**Calculated mean nearest-neighbour distance and density of crystals of space group P4/mmm**

Calculations with r2SCAN, carried out in VASP 6.6.1, provide the mean nearest-neighbour distance and density of the 16 crystals of space group P4/mmm listed in the table below.

| crystal | mean nearest-neighbour distance (Å) | density (g/cm³) |
|---|---|---|
| BaMgO2 | 2.5346 | 4.82 |
| AlW | 2.7016 | 11.44 |
| La2ZrPbO6 | 2.2702 | 7.19 |
| CdSn3Te4 | 3.1036 | 6.52 |
| LaGa5Co | 2.6508 | 7.02 |
| ZnSnS2 | 2.7177 | 5.07 |
| TaO2F | 1.9568 | 6.35 |
| Th2SiGeTe2 | 3.0848 | 8.37 |
| Ca2SnPCl3 | 2.8460 | 2.95 |
| ZrTiN2 | 2.2142 | 6.33 |
| ZrHfO4 | 2.1875 | 8.54 |
| GaCuS2 | 2.4732 | 5.23 |
| CsLiZnF4 | 2.1645 | 4.14 |
| TiRuSi2 | 2.6457 | 6.34 |
| Li3Sb | 2.9646 | 3.18 |
| LuPb2SbO6 | 2.1745 | 9.38 |

Among these crystals, the mean nearest-neighbour distance is largest for CdSn3Te4 (3.1036 Å) and smallest for TaO2F (1.9568 Å). For the crystals considered here, the mean nearest-neighbour distance and the density vary largely independently of each other.